# Computed mean nearest-neighbour distance and surface energy of films with (111) faces

This table covers 10 films with (111) faces. Their mean nearest-neighbour distance and surface energy were obtained from calculations with PET-OMat-S in UPET 0.3.1.

| crystal | crystal structure | film | mean nearest-neighbour distance (Å) | surface energy (J/m²) |
|---|---|---|---|---|
| Zr3Cd(111) | Cu3Au type | 10.1 Å | 3.063 | 1.427 |
| ZrIr3(111) | Cu3Au type | 9.2 Å | 2.746 | 2.122 |
| Ta(111) | bcc | 5.7 Å | 2.708 | 2.599 |
| Ga2Au(111) | antifluorite | 3.6 Å | 2.631 | 0.431 |
| Li2Se(111) | antifluorite | 13.7 Å | 2.573 | 0.279 |
| Ni(111) | fcc | 14.0 Å | 2.467 | 2.044 |
| Co(111) | fcc | 14.0 Å | 2.459 | 2.062 |
| Fe(111) | bcc | 10.5 Å | 2.400 | 2.767 |
| Ir2P(111) | antifluorite | 6.5 Å | 2.381 | 1.893 |
| NiSi2(111) | fluorite | 9.3 Å | 2.329 | 1.121 |

In these crystals, the mean nearest-neighbour distance and the surface energy do not appear to be related in any clear way. The mean nearest-neighbour distance ranges from 2.329 Å for NiSi2(111) to 3.063 Å for Zr3Cd(111).